Defect formation energy and maximum shift of a host atom across a set of phosphorus interstitials

Calculations with PBEsol in the unnamed plane-wave code provide the defect formation energy and maximum shift of a host atom of the 7 phosphorus interstitials gathered in the table below.

| crystal | crystal structure | defect | defect formation energy (eV) | max. shift of a host atom (Å) |
|---|---|---|---|---|
| In4SbAs2P | Cmmm | P interstitial, cell of 33 atoms | 0.7 | 0.475 |
| KMgP | P4/nmm | P interstitial, cell of 25 atoms | 1.8 | 1.107 |
| Al3InAs3P | Pm | P interstitial, cell of 33 atoms | 2.2 | 1.145 |
| AlGa2SbP2 | Imm2 | P interstitial, −2.25% biaxial strain in the (001) plane, cell of 31 atoms | 2.3 | 1.024 |
| GaIn2P3 | P3m1 | P interstitial, cell of 25 atoms | 2.5 | 1.150 |
| Ga3As2P | Imm2 | P interstitial, cell of 31 atoms | 3.0 | 1.352 |
| GaP | C2/m | P interstitial, −1% biaxial strain in the (11-20) plane, cell of 37 atoms | 3.5 | 1.261 |

The largest maximum shift of a host atom in the table belongs to the P interstitial in Ga3As2P and the smallest to the P interstitial in In4SbAs2P, the two values being 1.352 Å and 0.475 Å. A tendency can be seen between the two properties, in that a higher defect formation energy usually comes with a larger maximum shift of a host atom. The tendency does not hold everywhere. Compared with the P interstitial in KMgP, the P interstitial in AlGa2SbP2 has the higher defect formation energy (2.3 eV against 1.8 eV) but a maximum shift of a host atom that is smaller, 1.024 Å against 1.107 Å. Among the 4 crystals that contain gallium, the maximum shift of a host atom is 1.197 Å on average, while the remaining crystals give a mean of 0.909 Å.

The defects considered here are neutral, and their energies refer to atoms exchanged with the pure elements.